### Results for crystals that contain calcium: maximum zone-centre phonon frequency without LO shift, bulk modulus and Debye temperature

This table gives the maximum zone-centre phonon frequency without LO shift, bulk modulus and Debye temperature for 8 crystals that contain calcium. The values come from calculations with MACE-MPA-0, done in MACE.

```
crystal     structure  max. phonon at Γ, no LO shift (cm⁻¹)  bulk modulus (GPa)  elastic Debye temperature (K)
BaCaZr2O6        Cmcm                                 733.6                 148                            526
CaCdAsBr        P-6m2                                 213.8                  39                            149
Ca2TiReO6       Fm-3m                                 810.8                 189                            512
CaLi4ZnSn2       R-3m                                 336.5                  27                            200
Ca2GeO4          Pbam                                 615.9                 124                            579
Ca3ZnO          Pm-3m                                 244.4                  45                            353
CaZnO2           C2/m                                 477.2                 111                            483
Ca2YInSe5      Cmc2_1                                 266.8                  36                            215
```

As a tendency, the Debye temperature is higher in crystals whose bulk modulus is higher. This does not hold for every pair. Compare Ca2TiReO6 with Ca2GeO4. The bulk modulus is higher for Ca2TiReO6 (189 GPa) than for Ca2GeO4 (124 GPa). Still, the Debye temperature of Ca2TiReO6 is lower, at 512 K against 579 K.

Among the crystals, 5 contain oxygen. Their mean bulk modulus is 123 GPa, against 34 GPa for the rest. At the top of the range in bulk modulus stands Ca2TiReO6, with 189 GPa. At the bottom stands CaLi4ZnSn2, with 27 GPa.